For 12 crystals with the wurtzite structure, the band gaps were calculated with r2SCAN using Quantum ESPRESSO 7.5, and the results are collected in the following table. Relaxed structures were taken from a prior step with PBE. The mean atomic mass in the table is not a result of the calculations but follows from the formula.

```
crystal  mean atomic mass (u)  band gap (eV)
HgS                     116.3            0.0
SiC                      20.0            2.7
AlN                      20.5            4.5
CuBr                     71.7            1.0
MgS                      28.2            4.0
LiCl                     21.2            6.5
CuCl                     49.5            1.0
AlP                      29.0            2.3
VN                       32.5            0.0
CuH                      32.3            0.8
MgO                      20.2            4.0
BP                       20.9            1.3
```

Where the band gap is larger, the mean atomic mass is mostly lower. For LiCl and SiC the tendency does not hold. With 6.5 eV, the band gap of LiCl is larger than the 2.7 eV of SiC, yet its mean atomic mass, 21.2 u, is higher than 20.0 u. Likewise, CuBr has a larger band gap than VN (1.0 eV versus 0.0 eV), while its mean atomic mass is higher, with 71.7 u for CuBr against 32.5 u for VN. A mean band gap of 0.9 eV is found for the 3 crystals that contain copper, compared with 2.8 eV for the others.